Below are 6 crystals of space group P4/mmm that contain hydrogen. The band gap, Poisson's ratio and linear thermal expansion coefficient at 300 K in the table come from PBEsol calculations run in Quantum ESPRESSO.

```
crystal  band gap (eV)  Poisson's ratio  linear thermal expansion at 300 K (×10⁻⁶/K)
HfTiH4            0.00           0.3919                                          5.5
TiNbH4            0.00           0.3497                                          4.5
Cs2HF             2.30           0.2659                                         43.2
K2HCl             3.54           0.2530                                         39.9
K2HF              3.92           0.2395                                         36.5
Na2HF             3.45           0.2109                                         34.9
```

There is a tendency for the Poisson's ratio to be lower where the band gap is larger. An exception to this is K2HCl compared with Na2HF. Its band gap is larger (3.54 eV against 3.45 eV), and still its Poisson's ratio (0.2530) is higher than that of Na2HF (0.2109). The mean band gap is 3.22 eV among the 3 crystals that contain fluorine and 1.18 eV among the others.